Crystals of two elements: density and volume per atom

This table brings together 16 crystals of two elements and their density and volume per atom. The numbers come from revPBE+D4 calculations run in VASP 6.6.1. The mean atomic mass is included for reference and follows from the formula alone.

| crystal | structure | density (g/cm³) | mean atomic mass (u) | volume per atom (Å³) |
|---|---|---|---|---|
| K2S | antifluorite | 1.73 | 36.8 | 35.2 |
| KBr | rock salt | 2.58 | 59.5 | 38.2 |
| BP | wurtzite | 3.11 | 20.9 | 11.1 |
| AlN | wurtzite | 3.33 | 20.5 | 10.2 |
| La2O3 | P6/mmm | 4.76 | 65.2 | 22.8 |
| AlSn | WC type | 5.01 | 72.8 | 24.1 |
| BAs | P4/mmm | 5.74 | 42.9 | 12.4 |
| SnTe | rock salt | 6.58 | 123.2 | 31.1 |
| SnO2 | P4_2/mnm | 6.78 | 50.2 | 12.3 |
| PbS | rock salt | 7.58 | 119.6 | 26.2 |
| AlRu | CsCl type | 8.10 | 64.0 | 13.1 |
| TaSe2 | CdI2 type | 8.89 | 113.0 | 21.1 |
| TaSi2 | P6_422 | 9.23 | 79.0 | 14.2 |
| PtSe2 | CdI2 type | 10.14 | 117.7 | 19.3 |
| FePt | P4/mmm | 15.33 | 125.5 | 13.6 |
| Ta2N | CdI2 type | 15.52 | 125.3 | 13.4 |

If you sort the crystals by density, the mean atomic mass generally climbs along with it, if not at every single step. Not every crystal fits, though. TaSi2 has a higher density than SnTe (9.23 g/cm³ against 6.58 g/cm³), yet a lower mean atomic mass (79.0 u against 123.2 u).

Although the atoms of SnTe are heavier than those of TaSi2, SnTe is the less dense of the two. This is because each atom occupies more space, 31.1 Å³ compared with 14.2 Å³. Density is mean atomic mass over volume per atom, so the volume wins out here. The mean density is 11.21 g/cm³ among the 3 crystals that contain tantalum, compared with 6.21 g/cm³ among the rest. Of all the crystals in the table, Ta2N has the highest density at 15.52 g/cm³, while K2S has the lowest density at 1.73 g/cm³.